The following table gathers calculated band gaps for 8 crystals of three elements. The calculations were performed in VASP 6.6.1 at the mTASK level. The geometries used here are those obtained from an earlier relaxation with PBEsol. Unlike the other columns, the mean atomic mass is fixed by the formula alone and was not calculated.

| crystal | structure | band gap (eV) | mean atomic mass (u) |
|---|---|---|---|
| Al2PtW | P4/mmm | 0.00 | 108.2 |
| Al2PtRu | P4/mmm | 0.00 | 87.5 |
| Al2PtMo | P4/mmm | 0.00 | 86.2 |
| Ti2CoPd | Pmma | 0.00 | 65.3 |
| CdZnS2 | P3m1 | 3.31 | 60.5 |
| HfSnO4 | P2_1/m | 4.85 | 60.2 |
| LaNbS4 | C2/c | 0.98 | 60.0 |
| LaNbO4 | C2/c | 4.88 | 49.3 |

A similar mean atomic mass does not guarantee a similar band gap: HfSnO4 (60.2 u) and LaNbS4 (60.0 u) have band gaps of 4.85 eV and 0.98 eV respectively. Taken as a whole, the table shows the band gap decreasing as the mean atomic mass increases, albeit not in every case. Compare CdZnS2 with LaNbS4: the mean atomic mass is higher for CdZnS2 (60.5 u, against 60.0 u), whereas the band gap is larger (3.31 eV, against 0.98 eV). If one separates the 3 crystals that contain platinum from the others, the mean band gap is 0.00 eV in the first group and 2.80 eV in the second.